This brief covers 10 crystals that contain selenium. Their band gap and effective electron mass were calculated with MS2, run in GPAW. The mean atomic mass is fixed by the formula and does not depend on the calculations.

```json
[
  {"crystal": "In4SeC2S (I-4)", "band gap (eV)": 0.628, "mean atomic mass (u)": 74.3, "electron mass (mₑ)": 0.06},
  {"crystal": "ZnSe (wurtzite)", "band gap (eV)": 1.731, "mean atomic mass (u)": 72.2, "electron mass (mₑ)": 0.12},
  {"crystal": "Zn4TeSeS2 (Cm)", "band gap (eV)": 1.280, "mean atomic mass (u)": 66.5, "electron mass (mₑ)": 0.16},
  {"crystal": "Zn5CdSe2S4 (P3m1)", "band gap (eV)": 1.736, "mean atomic mass (u)": 60.5, "electron mass (mₑ)": 0.16},
  {"crystal": "MgZnSeS (P3m1)", "band gap (eV)": 2.217, "mean atomic mass (u)": 50.2, "electron mass (mₑ)": 0.20},
  {"crystal": "KAuSe (Cmcm)", "band gap (eV)": 2.100, "mean atomic mass (u)": 105.0, "electron mass (mₑ)": 0.37},
  {"crystal": "RbAuSe (Cmcm)", "band gap (eV)": 2.061, "mean atomic mass (u)": 120.5, "electron mass (mₑ)": 0.38},
  {"crystal": "CsAuSe (Cmcm)", "band gap (eV)": 2.002, "mean atomic mass (u)": 136.3, "electron mass (mₑ)": 0.39},
  {"crystal": "NaLaSe2 (R-3m)", "band gap (eV)": 2.375, "mean atomic mass (u)": 80.0, "electron mass (mₑ)": 0.58},
  {"crystal": "KLaSe2 (R-3m)", "band gap (eV)": 2.534, "mean atomic mass (u)": 84.0, "electron mass (mₑ)": 0.64}
]
```

On the whole, the band gap rises with the effective electron mass. CsAuSe and MgZnSeS run against this: CsAuSe has the larger effective electron mass (0.39 mₑ against 0.20 mₑ), yet its band gap is smaller, 2.002 eV against 2.217 eV. The mean effective electron mass is 0.15 mₑ over the 4 crystals that contain sulfur and 0.41 mₑ over the remainder. Values of effective electron mass range from 0.06 mₑ for In4SeC2S to 0.64 mₑ for KLaSe2. Down one group of the periodic table, the effective electron mass increases step by step: KAuSe 0.37 mₑ, RbAuSe 0.38 mₑ, CsAuSe 0.39 mₑ. These results say nothing about whether every crystal listed can be made, and some of them exist only on paper.